We ran PBE+D3(BJ) calculations in VASP for 11 point defects in crystals that contain sulfur. The table gives the resulting outward shift of the neighbours and density of states near the Fermi level for each of them.

| crystal | crystal structure | defect | mean outward shift of neighbours (Å) | DOS within 0.4 eV of the Fermi level (states/eV per atom) |
|---|---|---|---|---|
| NbWSeS3 | P3m1 | Se-on-W antisite, cell of 24 atoms | 0.101 | 0.50 |
| TaMoS4 | P-6m2 | S vacancy (next to 3 Mo), cell of 23 atoms | -0.018 | 0.44 |
| TaWS4 | P-3m1 | S-on-W antisite, cell of 36 atoms | 0.085 | 0.42 |
| CuC2S2N2 | P-1 | Cu vacancy, cell of 27 atoms | 0.246 | 0.35 |
| Bi4SeS | P-3m1 | S vacancy, cell of 35 atoms | -0.004 | 0.34 |
| TiSeS | P3m1 | Ti vacancy, cell of 26 atoms | 0.033 | 0.34 |
| NbWS4 | P-6m2 | W-on-Nb antisite, cell of 24 atoms | -0.036 | 0.28 |
| NbMoS4 | P-6m2 | S vacancy (next to 3 Nb), cell of 23 atoms | 0.120 | 0.28 |
| NbW3S8 | Pmm2 | W vacancy (site 2 of 3), cell of 23 atoms | 0.045 | 0.24 |
| TaW2MoS8 | P3m1 | S-on-W antisite (site 2 of 2), cell of 36 atoms | 0.054 | 0.24 |
| ZrHfNbS6 | P3m1 | Zr-on-Nb antisite, cell of 36 atoms | 0.054 | 0.23 |

Among these crystals, the Se-on-W antisite in NbWSeS3 has the highest density of states near the Fermi level, at 0.50 states/eV per atom, while the Zr-on-Nb antisite in ZrHfNbS6 has the lowest density of states near the Fermi level, at 0.23 states/eV per atom. We see no clear connection between the outward shift of the neighbours and the density of states near the Fermi level across these crystals. The 3 crystals that contain selenium have a mean density of states near the Fermi level of 0.39 states/eV per atom, compared with 0.31 states/eV per atom for the rest.